In a series of Quantum ESPRESSO calculations with rev-vdW-DF2, the elastic constant C33 and maximum zone-centre phonon frequency without LO shift were determined for 6 crystals that contain boron, and the table summarizes the outcome. The mean atomic mass listed for each crystal follows from its formula alone and does not come from the calculations.

```
crystal  structure  mean atomic mass (u)  C33 (GPa)  max. phonon at Γ, no LO shift (cm⁻¹)
GaBAsN       P-6m2                 42.37      25.46                                 911.0
BSb          P-6m2                 66.28      22.21                                 702.7
BP        P6_3/mmc                 20.89      29.98                                 962.6
BN        wurtzite                 12.41    1021.62                                1116.1
AlBCO         P3m1                 16.45      57.12                                 990.9
BN        P6_3/mmc                 12.41      34.56                                1349.0
```

As a rule, though not without exceptions, the crystals with a higher elastic constant C33 are those with a lower mean atomic mass. Not all crystals follow the trend, as AlBCO and BN (P6_3/mmc) show. The elastic constant C33 is higher for AlBCO (57.12 GPa versus 34.56 GPa), but the mean atomic mass of AlBCO, 16.45 u, is higher than that of BN (P6_3/mmc), 12.41 u.